For 15 niobium-doped crystals we calculated the change in volume per atom, substitution energy and distance to the site's neighbours with PBE in the unnamed code, and the results are gathered in the table below.

```
crystal      crystal structure                                                                 defect  change in volume (%)  substitution energy (eV)  mean distance to neighbours (Å)
TaV4Cr                   F-43m                                             Nb-doped, cell of 24 atoms                   0.1                      0.23                           2.9350
WMoSi4                      P2                                             Nb-doped, cell of 36 atoms                   0.6                     -0.92                           2.6493
Ti4Co4SbAs3              P-43m                                             Nb-doped, cell of 24 atoms                   0.7                      1.38                           2.4758
Ti3Al2Mo3C4               P3m1                                             Nb-doped, cell of 48 atoms                   0.4                     -0.62                           2.1559
GeO2                      C2/m                                             Nb-doped, cell of 36 atoms                   3.6                     -3.02                           1.9426
Zr3HfO8                   Pmm2                                             Nb-doped, cell of 48 atoms                  -0.2                      3.29                           2.0039
HfSiC2                      Cm  Nb-doped, −1.5% biaxial strain in the (11-20) plane, cell of 32 atoms                  -0.6                      0.53                           2.0480
TiTaSi4                   F222                                             Nb-doped, cell of 36 atoms                   0.3                      0.20                           2.8712
HfTa2C3                   Immm                                             Nb-doped, cell of 30 atoms                   0.1                      0.12                           2.2709
Ta2O2F3                   C2/c                                             Nb-doped, cell of 28 atoms                   0.2                     -0.35                           2.1186
W2MoSi6                   Fmmm                                             Nb-doped, cell of 27 atoms                   0.8                     -0.38                           2.6457
ZrSeF2                  P4/mmm                                             Nb-doped, cell of 32 atoms                  -0.7                      3.04                           2.0967
ZrRuO4                    Cmmm                                             Nb-doped, cell of 24 atoms                   1.4                     -5.54                           2.0044
In                         hcp                                             Nb-doped, cell of 36 atoms                  -2.6                      1.64                           3.2185
Al5Mo                     R-3c                                             Nb-doped, cell of 48 atoms                   0.6                     -0.19                           2.8165
```

On the whole, the change in volume per atom runs against the substitution energy: where the substitution energy is higher, the change in volume per atom tends to be smaller. The tendency does not hold for Nb-doped Ti4Co4SbAs3 and Nb-doped Ta2O2F3. Although the substitution energy of Nb-doped Ti4Co4SbAs3 is higher (1.38 eV against -0.35 eV), its change in volume per atom is larger than that of Nb-doped Ta2O2F3 (0.7 % against 0.2 %). Nb-doped Zr3HfO8 shows the highest substitution energy in this set, 3.29 eV, and Nb-doped ZrRuO4 the lowest, -5.54 eV.